Crystals that contain fluorine: maximum atomic spin moment and maximum atomic orbital moment

For 7 crystals that contain fluorine, maximum atomic spin moment and maximum atomic orbital moment were calculated with PBEsol+SOC using VASP 6.6.1. The results are given below. All structures were first relaxed with r2SCAN and then used as input. Mean atomic mass is given for reference and is fixed by the formula of each crystal.

```
crystal       structure  max. spin moment of an atom (μB)  mean atomic mass (u)  max. orbital moment of an atom (μB)
BaCoF6             R-3m                               0.8                 38.78                                0.233
CaCoF6             R-3m                               0.7                 26.62                                0.197
CoPtF6              R-3                               2.6                 46.00                                0.105
CaFeSbF          P4/nmm                               2.5                 59.17                                0.098
HfTiF6            Fm-3m                               1.6                 42.54                                0.083
Ba2Fe2Se2OF2     I4/mmm                               3.4                 66.48                                0.069
HfVF6             Fm-3m                               2.6                 42.93                                0.055
```

Ba2Fe2Se2OF2 has the largest maximum atomic spin moment, at 3.4 μB. CaCoF6 has the smallest, at 0.7 μB. Crystals with a higher mean atomic mass tend to have a larger maximum atomic spin moment as well. CaFeSbF and HfVF6 do not follow this tendency. CaFeSbF has the higher mean atomic mass (59.17 u against 42.93 u), but its maximum atomic spin moment is smaller (2.5 μB against 2.6 μB).